# Elastic constant C33 and band gap across crystals that contain strontium

The table below lists elastic constant C33 and band gap for 14 crystals that contain strontium. All values were calculated with PBEsol in the unnamed code.

| crystal | structure | C33 (GPa) | band gap (eV) |
|---|---|---|---|
| SrVBi2 | I4/mmm | 48.38 | 0.00 |
| BaSr3Sb2O | I4mm | 60.17 | 0.69 |
| BaSrMn2F12 | R-3m | 131.97 | 2.28 |
| Sr3Ti2RuO9 | P-3m1 | 319.01 | 0.00 |
| Sr6SiSN2 | P4/mmm | 109.03 | 0.16 |
| Sr3BPO3 | P6_3/mmc | 80.88 | 2.03 |
| Sr3MgO4 | P4/mmm | 183.50 | 2.93 |
| Sr2Ti2P2OF2 | I4/mmm | 103.45 | 0.00 |
| Sr2ZrHfO6 | P4/mmm | 354.16 | 3.49 |
| Ba2SrRuSe6 | R-3 | 49.68 | 0.00 |
| BaSrAsCl | P4/mmm | 102.33 | 0.00 |
| BaSrHfSnO6 | P4_2/mmc | 319.00 | 3.50 |
| Sr5Br8Cl2 | P4/n | 35.53 | 4.49 |
| Sr2Ti2O5 | P4/mmm | 170.65 | 0.00 |

There is no clear link between elastic constant C33 and band gap among these crystals. Sr2ZrHfO6 has the highest elastic constant C33 in the table, at 354.16 GPa. Sr5Br8Cl2 has the lowest, at 35.53 GPa.

Whether every crystal here can be made is a separate question. These calculations do not answer it, and some of the crystals exist only on paper.